We calculated the maximum shift of a host atom and defect formation energy of 15 point defects in crystals that contain iron with PBEsol, using VASP 6.6.1, and collected the results in the table below.

\begin{tabular}{lrrrr}
\hline
crystal & crystal structure & defect & max. shift of a host atom (Å) & defect formation energy (eV) \\
\hline
FeCo2Si & Heusler & Si-on-Fe antisite, cell of 32 atoms & 0.05 & -0.6 \\
MnFeNi & P3m1 & Mn-on-Fe antisite, cell of 27 atoms & 0.01 & -0.1 \\
MnFeNi6 & Fm-3m & Fe-on-Mn antisite, cell of 32 atoms & 0.02 & 0.0 \\
Fe2Ni3Pt3 & P-4m2 & Ni-on-Fe antisite (next to 4 Ni and 8 Pt), −2\% biaxial strain in the (001) plane, cell of 32 atoms & 0.01 & 0.1 \\
FeNi & R-3m & Fe-on-Ni antisite, cell of 32 atoms & 0.02 & 0.2 \\
Zr2Fe & I4/mcm & Fe interstitial, cell of 25 atoms & 0.28 & 0.7 \\
FePt3 & Cu3Au type & Fe vacancy, cell of 31 atoms & 0.01 & 1.0 \\
MnFe3 & P4/mmm & Mn vacancy, cell of 31 atoms & 0.06 & 2.3 \\
AlFe3N4 & R3m & Fe vacancy (site 1 of 3), cell of 31 atoms & 0.12 & 2.3 \\
FeSbO3 & R3c & O vacancy, cell of 29 atoms & 0.35 & 3.4 \\
FePtSi4 & R-3m & Pt vacancy, cell of 23 atoms & 0.10 & 3.5 \\
TiFe & CsCl type & Ti vacancy, cell of 31 atoms & 0.10 & 4.1 \\
Cs4LiFeBr8 & P4/mmm & Cs vacancy, cell of 27 atoms & 0.25 & 4.3 \\
TaFeSb & I-4m2 & Ta-on-Fe antisite, −0.5\% biaxial strain in the (001) plane, cell of 24 atoms & 0.14 & 5.6 \\
Mg3FeF8 & Cmmm & F vacancy (site 1 of 3), cell of 23 atoms & 0.19 & 5.9 \\
\hline
\end{tabular}

The defect formation energy is highest for the F vacancy in Mg3FeF8 (5.9 eV) and lowest for the Si-on-Fe antisite in FeCo2Si (-0.6 eV). On the whole, the maximum shift of a host atom and the defect formation energy rise together, though not in every case. The Fe interstitial in Zr2Fe and the Ti vacancy in TiFe run the other way. The maximum shift of a host atom of the Fe interstitial in Zr2Fe, at 0.28 Å, is larger than the 0.10 Å of the Ti vacancy in TiFe, yet the defect formation energy of the Fe interstitial in Zr2Fe is lower, at 0.7 eV against 4.1 eV. The mean defect formation energy is 0.1 eV among the 4 crystals that contain nickel and 3.0 eV among the others. These energies are for neutral defects, taking the pure elements as the source and sink of atoms.